## Table of formation energies for crystals that contain yttrium

Calculated values of the formation energies follow for 8 crystals that contain yttrium. The method is PBE, and the program is GPAW. Mean atomic masses are obtained from the formulas, independently of any calculation. These results do not establish that each crystal can be made. Some of the structures exist only on paper.

```
crystal            formation energy (eV/atom)  mean atomic mass (u)
Y2Zn4CoPb4 (Pmm2)                       -0.15                120.64
YTiO3 (R3c)                             -3.17                 36.95
YAl3N4 (Pm)                             -1.24                 28.23
YNbSi2 (Pmc2_1)                         -0.63                 59.50
YAl2Ge2 (P-3m1)                         -0.42                 57.63
YZr2Al3Ni3 (Cm)                         -0.64                 58.71
YTaGa6 (I4mm)                           -0.30                 86.02
Y2GaCd2As (Amm2)                        -0.58                 91.21
```

In most cases, a crystal whose mean atomic mass is higher also has a higher formation energy. An exception: YNbSi2, with a higher mean atomic mass than YAl2Ge2 (59.50 u against 57.63 u), has a formation energy of -0.63 eV/atom, which is lower than the -0.42 eV/atom of YAl2Ge2. Highest value of formation energy: Y2Zn4CoPb4, -0.15 eV/atom. Lowest value: YTiO3, -3.17 eV/atom.